For 11 chlorine-doped crystals, we calculated the maximum gap near the Fermi level and distance to the site's neighbours with PBE in Quantum ESPRESSO, and the results are collected in the table below.

| crystal | crystal structure | defect | max. gap near the Fermi level (eV) | mean distance to neighbours (Å) |
|---|---|---|---|---|
| CaF2 | fluorite | Cl-doped, cell of 24 atoms | 6.481 | 2.58 |
| Al2O3 | R-3c | Cl-doped, cell of 40 atoms | 5.118 | 2.25 |
| LaYTa2O8 | P2 | Cl-doped, cell of 24 atoms | 3.709 | 2.42 |
| Mg4ZnO5 | C2/m | Cl-doped, cell of 30 atoms | 2.921 | 2.43 |
| SrS | rock salt | Cl-doped, cell of 32 atoms | 2.540 | 3.12 |
| BaSr2Ti3O9 | P-3m1 | Cl-doped, cell of 30 atoms | 1.733 | 2.44 |
| MgCdTe2 | P3m1 | Cl-doped, cell of 36 atoms | 1.119 | 3.04 |
| CdS | wurtzite | Cl-doped, cell of 36 atoms | 1.026 | 2.83 |
| HfSeS | – | Cl-doped, sheet, cell of 36 atoms | 0.947 | 2.73 |
| Cd4SeS3 | P-43m | Cl-doped, cell of 32 atoms | 0.802 | 2.84 |
| Cu2O | Pn-3m | Cl-doped, cell of 24 atoms | 0.467 | 2.22 |

The distance to the site's neighbours and the maximum gap near the Fermi level do not appear to be related in any systematic way here. The maximum gap near the Fermi level ranges from 0.467 eV for Cl-doped Cu2O to 6.481 eV for Cl-doped CaF2.